For 11 crystals that contain niobium, the volume per atom and density were calculated with MS-PBEl using VASP. The results are collected in the following table. The mean atomic mass requires no calculation of the crystal, as it is fixed by the chemical formula.

```
crystal   structure  volume per atom (Å³)  density (g/cm³)  mean atomic mass (u)
NbMo5        P4/mmm                 15.92            9.954                  95.4
NbGaN2         P3m1                 12.55            6.308                  47.7
TaNbB2       P4/mmm                 12.08           10.155                  73.9
TaNb3B4       Pm-3m                 12.13            8.605                  62.9
NbO2           Pa-3                 10.85            6.371                  41.6
Nb2CoSi2       Immm                 14.01            7.134                  60.2
NbAl3        I4/mmm                 15.94            4.529                  43.5
Nb2NiSi2       Immm                 14.12            7.070                  60.1
Nb6CN2        P-31m                 13.59            8.113                  66.4
Ta3NbB4       Pm-3m                 12.03           11.715                  84.9
NbB2         P6/mmm                  9.22            6.872                  38.2
```

- Of the crystals in the table, NbAl3 has the largest volume per atom at 15.94 Å³, and NbB2 the smallest at 9.22 Å³.
- For the crystals listed, the volume per atom gives no reliable indication of the mean atomic mass.
- For NbMo5 and NbAl3, the volume per atom values of 15.92 Å³ and 15.94 Å³ are nearly equal, whereas the mean atomic mass values of 95.4 u and 43.5 u are not.
- Among the crystals in the table, 4 contain boron. Their mean volume per atom is 11.37 Å³, while that of the rest is 13.85 Å³.